# Volume per atom and formation energy for crystals of the CsCl type

The table gives volume per atom and formation energy for 10 crystals of the CsCl type, calculated with SevenNet-l3i5 in SevenNet.

```
crystal  volume per atom (Å³)  formation energy (eV/atom)
NaS                    19.662                     -0.4677
CoPt                   13.605                     -0.0030
NiPt                   13.361                     -0.0344
ZrRu                   17.669                     -0.6551
LiAu                   15.445                     -0.5440
ZrHf                   22.649                      0.0871
ScZn                   18.793                     -0.3893
TiRu                   14.669                     -0.7928
HfRu                   17.098                     -0.8095
MnZn                   13.509                      0.0302
```

The volume per atom ranges from 13.361 Å³ for NiPt to 22.649 Å³ for ZrHf. There is no clear relation between the volume per atom and the formation energy in this table.